Crystals that contain iron: elastic constant C11, elastic constant C12 and Poisson's ratio

The table below lists the elastic constant C11, elastic constant C12 and Poisson's ratio of 17 crystals that contain iron, all calculated with PET-OMat-S in UPET.

| crystal | C11 (GPa) | C12 (GPa) | Poisson's ratio |
|---|---|---|---|
| V7Fe6 (R-3m) | 302.51 | 135.62 | 0.32 |
| MgFe2B2 (I4/mmm) | 256.97 | 192.11 | 0.29 |
| MnFeCoNi (P4mm) | 246.39 | -69.67 | 0.06 |
| TiFe (CsCl type) | 347.14 | 101.27 | 0.28 |
| TiVMnFe (P4mm) | 392.47 | 107.18 | 0.29 |
| Fe4C (Pm-3m) | 314.11 | 143.63 | 0.39 |
| VFe (CsCl type) | 252.66 | 184.20 | 0.38 |
| FeRu2Pb (Heusler) | 253.08 | 157.24 | 0.35 |
| FeCuSbAs (P3m1) | 132.65 | 69.65 | 0.36 |
| TiFe2BiO6 (R3) | 238.93 | 130.87 | 0.38 |
| LuYFe4 (F-43m) | 123.03 | 42.24 | 0.24 |
| MnFe2Pt (P-6m2) | 466.04 | 298.31 | 0.38 |
| ZnFe3C (Pm-3m) | 363.44 | 76.73 | 0.29 |
| NaFeBi2O6 (R3) | 181.06 | 87.68 | 0.30 |
| Fe6RuGe (P4/mmm) | 250.98 | 23.36 | 0.27 |
| TmInFe2 (Heusler) | 65.31 | 48.53 | 0.28 |
| Ce4MnFe3Si4 (P-4m2) | 162.85 | 69.59 | 0.34 |

- As a rule, the Poisson's ratio and the elastic constant C12 rise together here, although the rule need not hold for every pair.
- A case that runs against it is FeCuSbAs, whose Poisson's ratio of 0.36 exceeds the 0.29 of MgFe2B2, while its elastic constant C12 of 69.65 GPa is lower than the value for MgFe2B2, 192.11 GPa.
- The Poisson's ratio ranges from 0.06 for MnFeCoNi up to 0.39 for Fe4C.